Calculations with PBEsol in the unnamed plane-wave code gave minimum optical phonon frequency, volume per atom and formation energy for 11 crystals of space group Amm2 that contain nitrogen. The results are listed below.

<table>
<tr><th>crystal</th><th>min. optical phonon at Γ (cm⁻¹)</th><th>volume per atom (Å³)</th><th>formation energy (eV/atom)</th></tr>
<tr><td>ZrMo3CN3</td><td>131.8</td><td>10.434</td><td>-0.583</td></tr>
<tr><td>Ta5V3N8</td><td>142.6</td><td>9.732</td><td>-1.245</td></tr>
<tr><td>Ta2WCN2</td><td>184.8</td><td>10.542</td><td>-0.906</td></tr>
<tr><td>Ta2VN3</td><td>147.9</td><td>9.938</td><td>-1.294</td></tr>
<tr><td>Al2Ga2SbN3</td><td>58.8</td><td>15.482</td><td>-0.313</td></tr>
<tr><td>CsNO</td><td>101.3</td><td>20.043</td><td>-0.299</td></tr>
<tr><td>Hf2TiMoN2</td><td>-35.8</td><td>13.460</td><td>-1.170</td></tr>
<tr><td>TiTa2N3</td><td>130.7</td><td>10.286</td><td>-1.400</td></tr>
<tr><td>CsCN</td><td>57.4</td><td>24.532</td><td>-0.219</td></tr>
<tr><td>Ag5S4NCl2</td><td>33.9</td><td>19.011</td><td>0.022</td></tr>
<tr><td>ZrW2MoN2</td><td>-30.5</td><td>12.969</td><td>-0.509</td></tr>
</table>

The volume per atom is largest for CsCN (24.532 Å³) and smallest for Ta5V3N8 (9.732 Å³). Crystals with a higher formation energy mostly have a larger volume per atom as well.

Compare ZrMo3CN3 and Hf2TiMoN2. For ZrMo3CN3, the formation energy is -0.583 eV/atom, for Hf2TiMoN2 it is -1.170 eV/atom. So the formation energy of ZrMo3CN3 is higher. But the volume per atom of ZrMo3CN3, 10.434 Å³, is smaller than that of Hf2TiMoN2, 13.460 Å³. Of the crystals in the table, 4 contain tantalum. Mean volume per atom of this group: 10.124 Å³. Mean volume per atom of the others: 16.562 Å³. Note on the table: a negative phonon frequency denotes an imaginary frequency. Such a mode indicates that this form of the structure is not stable. Some of these crystals exist only on paper. Calculations of this kind cannot tell which ones can be made.